# Computed density and volume per atom of crystals with the hcp structure

We calculate the density and volume per atom of 8 crystals with the hcp structure with BLYP, using the unnamed plane-wave code, and collect the results in the table below.

```
crystal  density (g/cm³)  volume per atom (Å³)
Na                  1.02                 37.47
Yb                  7.77                 36.98
Te                  5.97                 35.47
Sb                  6.68                 30.27
Mg                  1.71                 23.59
W                  17.83                 17.12
Cu                  8.29                 12.73
Mn                  8.21                 11.11
```

The volume per atom and the density tend to run in opposite directions: where the volume per atom is larger, the density is usually lower. A case that does not fit is the comparison of Yb (volume per atom 36.98 Å³, density 7.77 g/cm³) with Mg (volume per atom 23.59 Å³, density 1.71 g/cm³), where the larger volume per atom is accompanied by a higher density. Although the atoms of Yb take up more room than those of Mg, Yb has the higher density. Its mean atomic mass of 173.05 u exceeds the 24.30 u of Mg enough to outweigh the larger volume, since density equals mean atomic mass over volume per atom. Close values of the volume per atom (37.47 Å³ for Na, 36.98 Å³ for Yb) do not bring close values of the density, which are 1.02 g/cm³ and 7.77 g/cm³. W has the highest density in the table (17.83 g/cm³), and Na has the lowest density (1.02 g/cm³).